**Films that contain tellurium: band gap and ionisation energy**

The table lists the band gap and ionisation energy of 15 films that contain tellurium. All values were calculated with PBEsol in VASP. The atomic positions and cells were relaxed with PBE before this step.

| crystal | crystal structure | film | band gap (eV) | ionisation energy (eV) |
|---|---|---|---|---|
| Cs2TeCl6(111) | Fm-3m | 18.7 Å | 2.764 | 6.1 |
| ZnTe(11-20) | wurtzite | 4.4 Å | 2.688 | 5.7 |
| Cd2TeSe(11-20) | R3m | 9.1 Å | 1.257 | 5.5 |
| Cd3TeSeS(100) | Imm2 | 4.4 Å | 1.596 | 5.4 |
| Li6TeO6(10-11) | R-3 | 15.0 Å | 2.675 | 4.9 |
| Ge2SnTeSe2(11-20) | P3m1 | 8.3 Å | 0.762 | 4.9 |
| GeTe(001) | Pnma | 6.4 Å | 0.655 | 4.9 |
| As2Te3(100) | C2/m | 7.0 Å | 0.539 | 4.9 |
| Pb3Te2S(10-10) | P-3m1 | 7.8 Å | 0.543 | 4.7 |
| Sn3Te2(010) | P2_1/m | 4.0 Å | 0.265 | 4.7 |
| TlMo3Te3(0001) | P6_3/m | 9.2 Å | 0.182 | 4.5 |
| Al2TeC(11-20) | R3m | 5.5 Å | 0.165 | 4.4 |
| Bi2TeO2(101) | I4/mmm | 7.7 Å | 0.889 | 4.2 |
| Sn4PbTe5(110) | I4/mmm | 6.4 Å | 0.650 | 4.1 |
| RbCuTe(100) | P4/nmm | 9.4 Å | 0.641 | 2.9 |

There is a positive tendency. Where the ionisation energy is higher, the band gap is mostly larger too. An exception: As2Te3(100) has a higher ionisation energy than Bi2TeO2(101) (4.9 eV against 4.2 eV). Its band gap is smaller all the same (0.539 eV against 0.889 eV). Cs2TeCl6(111) has the highest ionisation energy in the table, 6.1 eV. RbCuTe(100) has the lowest ionisation energy, 2.9 eV.